This table holds calculated mean nearest-neighbour distance and shear modulus for 10 crystals that contain lanthanum. The method is SevenNet-l3i5, and the program is SevenNet. Mean atomic mass comes straight from the formula, not from the calculations.

```
crystal          structure  mean nearest-neighbour distance (Å)  mean atomic mass (u)  shear modulus (GPa)
La2AlGaO6              R-3                                2.036                  47.1                79.24
LaGaO3                C2/m                                2.029                  51.3                43.47
NaLaIrO4              I4mm                                2.091                  59.7                41.23
BaSrLa2Cu2B2O10         P4                                1.857                  45.1                36.04
LaGaAu2O4             C2/m                                2.059                  83.3                26.26
LaWSb3                Pbcm                                2.941                 137.6                25.64
La2LuYO6              P3m1                                2.315                  63.8                23.98
La4BiSb               Cmcm                                3.347                 147.7                15.12
La2CdCu2              Cmmm                                2.852                 103.5                13.43
LaCeTa2Te2            P4mm                                3.040                 149.4                11.19
```

Crystals with a higher shear modulus mostly have a lower mean atomic mass. LaGaO3 and BaSrLa2Cu2B2O10 go against this. LaGaO3 has the higher shear modulus, 43.47 GPa to 36.04 GPa, while its mean atomic mass of 51.3 u is higher than the 45.1 u of BaSrLa2Cu2B2O10.

The shear modulus ranges from 11.19 GPa for LaCeTa2Te2 up to 79.24 GPa for La2AlGaO6. Of the crystals here, 3 contain gallium. The shear modulus averages 49.66 GPa among them and 23.80 GPa among the rest.